The table below gives the density, volume per atom and maximum atomic spin moment of 9 crystals of three elements. All values were calculated with r2SCAN in the unnamed code.

| crystal | density (g/cm³) | volume per atom (Å³) | max. spin moment of an atom (μB) |
|---|---|---|---|
| Rb2MnS2 (Ibam) | 3.2 | 29.99 | 4.2 |
| V3GeS8 (Immm) | 3.6 | 18.55 | 1.4 |
| NaVS2 (P-3m1) | 3.1 | 18.25 | 1.8 |
| PaBaO3 (cubic perovskite) | 7.6 | 18.10 | 0.7 |
| NaCrS2 (R-3m) | 3.2 | 17.86 | 2.8 |
| K2RhF6 (P-3m1) | 3.8 | 14.49 | 0.6 |
| Co2NiPt5 (I4/mmm) | 17.1 | 13.97 | 2.2 |
| Nb3VO8 (Cmmm) | 5.5 | 11.47 | 1.8 |
| PrYH6 (P4/mmm) | 5.3 | 9.22 | 2.0 |

The maximum atomic spin moment ranges from 0.6 μB for K2RhF6 to 4.2 μB for Rb2MnS2. Sorting the crystals by density does not bring the maximum atomic spin moment into any recognisable order.